# Table of band gaps for crystals that contain zirconium

Calculations with HSE03 in VASP 6.6.1 yield the band gaps of the 11 crystals that contain zirconium in the table. Structural relaxation had been carried out separately, with LDA. The mean atomic mass is not a result of the calculations but follows from the formula.

| crystal | structure | band gap (eV) | mean atomic mass (u) |
|---|---|---|---|
| ZrTiO4 | I-4m2 | 3.53 | 33.85 |
| ZrHfTi2O8 | C222 | 3.55 | 41.12 |
| Ba2ZrTiO6 | Amm2 | 4.00 | 50.97 |
| ZrHfO4 | Pc | 5.41 | 55.62 |
| ZrHf2TiS8 | P-42m | 1.33 | 62.71 |
| ZrTiPb2O6 | I4mm | 3.18 | 64.95 |
| ZrPbS3 | Pnma | 1.45 | 78.92 |
| Zr3HfPb4S12 | Pm | 1.46 | 83.28 |
| ZrHfPb2S6 | Pmc2_1 | 1.47 | 87.65 |
| ZrHf3Pb4S12 | Pm | 1.49 | 92.01 |
| ZrHf2TiSe8 | P-42m | 0.81 | 93.99 |

Of the crystals listed, ZrHfO4 has the largest band gap, at 5.41 eV, and ZrHf2TiSe8 the smallest band gap, at 0.81 eV. The mean atomic mass and the band gap tend to move in opposite directions across the table. A counterexample is ZrHf3Pb4S12, whose mean atomic mass of 92.01 u is higher than the 62.71 u of ZrHf2TiS8, while its band gap, 1.49 eV, is larger than the 1.33 eV found for ZrHf2TiS8. For the 5 crystals that contain oxygen, the band gap averages 3.93 eV. The remaining crystals average 1.33 eV.